## Calculated band gap, mean nearest-neighbour distance and surface energy across films that contain cadmium

Here we have 16 films that contain cadmium. Their band gap, mean nearest-neighbour distance and surface energy were computed with PBEsol, using VASP.

| crystal | crystal structure | film | band gap (eV) | mean nearest-neighbour distance (Å) | surface energy (J/m²) |
|---|---|---|---|---|---|
| ZnCdTe2(110) | I-42d | 4.5 Å | 2.153 | 2.6118 | 0.26 |
| MgCd2Te3(010) | Imm2 | 13.7 Å | 1.588 | 2.7730 | 0.27 |
| Zn3Cd2Se2S3(11-20) | R3m | 8.0 Å | 1.990 | 2.3420 | 0.37 |
| ZnCdSeS(010) | Pmc2_1 | 7.0 Å | 1.758 | 2.3927 | 0.38 |
| CdPb(11-20) | R-3m | 6.8 Å | 0.000 | 2.9949 | 0.38 |
| CdSb(010) | Pbca | 8.3 Å | 0.569 | 2.7825 | 0.39 |
| CdS(11-20) | wurtzite | 10.3 Å | 1.731 | 2.4843 | 0.39 |
| CdSnP2(11-20) | P3m1 | 8.3 Å | 0.641 | 2.4751 | 0.48 |
| SrCd2Sb2(11-20) | P-3m1 | 7.1 Å | 0.362 | 2.9225 | 0.56 |
| CaCd(110) | CsCl type | 13.3 Å | 0.000 | 3.2069 | 0.70 |
| Cd3Ni(111) | Cu3Au type | 9.5 Å | 0.000 | 2.7448 | 0.73 |
| CdSnAs2(11-20) | R-3m | 6.0 Å | 0.000 | 2.6836 | 0.73 |
| CdAu(11-20) | R-3m | 10.5 Å | 0.000 | 2.8397 | 0.90 |
| Al2Cd(100) | Immm | 4.3 Å | 0.000 | 2.9010 | 0.95 |
| Mg2ZnCdS4(11-20) | R-3m | 5.5 Å | 0.000 | 2.5017 | 0.95 |
| CdCoNiGe(110) | P4mm | 8.0 Å | 0.000 | 2.4401 | 1.25 |

On the whole, a crystal with a larger band gap usually has a lower surface energy. The tendency does not hold for SrCd2Sb2(11-20) and CdPb(11-20). The band gap is 0.362 eV for SrCd2Sb2(11-20) and 0.000 eV for CdPb(11-20), while the surface energy is 0.56 J/m² and 0.38 J/m² respectively, so the surface energy of SrCd2Sb2(11-20) is higher. The surface energy runs from 0.26 J/m² for ZnCdTe2(110) up to 1.25 J/m² for CdCoNiGe(110).